Comparing band gaps across crystals of space group R-3m

Below are 15 crystals of space group R-3m. Their band gaps come from calculations with TASK, run in VASP. The atomic positions and cell shapes had already been relaxed with r2SCAN. The present calculations start from those structures. One column needs no calculation at all. The mean atomic mass comes straight from the chemical formula.

```
crystal   band gap (eV)  mean atomic mass (u)
BP                1.082                    21
SrCoF6            1.040                    33
CsIrS2            0.230                    97
GaAgO2            1.671                    52
CdGeN2            0.361                    53
BSb               0.000                    66
Ga                0.000                    70
LiAlO2            9.289                    16
RbIrS2            1.013                    85
Ba2CuO2F          3.192                    65
MgO               6.486                    20
Bi                0.000                   209
Ge3Sn3N8          1.854                    49
CaCoF6            0.901                    27
BaCoF6            1.189                    39
```

Most crystals with a larger band gap have a lower mean atomic mass. This is a tendency, not a strict rule. Not every pair fits. Compare Ba2CuO2F (band gap 3.192 eV, mean atomic mass 65 u) with CaCoF6 (band gap 0.901 eV, mean atomic mass 27 u). The band gap is larger for Ba2CuO2F, and yet the mean atomic mass is higher.

The same kind of exception appears for GaAgO2 and SrCoF6. Although GaAgO2 has the larger band gap of the two (1.671 eV against 1.040 eV), its mean atomic mass of 52 u is higher than that of SrCoF6, which is 33 u. In CaCoF6 0.901 eV, SrCoF6 1.040 eV, BaCoF6 1.189 eV, a single element is swapped for the next member of its group. With each swap the band gap goes up. It helps to look at a subset. Among the crystals, 4 contain oxygen. Their mean band gap is 5.159 eV, against 0.697 eV for the remaining ones.